Here we collect the effective electron mass and effective hole mass of 6 crystals of two elements. The values come from calculations with LDA, run in Elk 10.4.9. A separate relaxation with PBE gave the crystal structures used here.

| crystal | structure | electron mass (mₑ) | hole mass (mₑ) |
|---|---|---|---|
| Li2O | antifluorite | 0.513 | 1.34 |
| Li2S | antifluorite | 0.397 | 0.70 |
| Li2Se | antifluorite | 0.374 | 0.56 |
| Li2Te | antifluorite | 0.355 | 0.46 |
| SnC7 | P-43m | 0.487 | 0.37 |
| PbTe | rock salt | 0.126 | 0.12 |

The effective hole mass tends to follow the effective electron mass. When the effective electron mass is larger, the effective hole mass is mostly larger. An exception is SnC7. Its effective electron mass of 0.487 mₑ is larger than the 0.374 mₑ of Li2Se. Its effective hole mass of 0.37 mₑ is smaller than the 0.56 mₑ of Li2Se.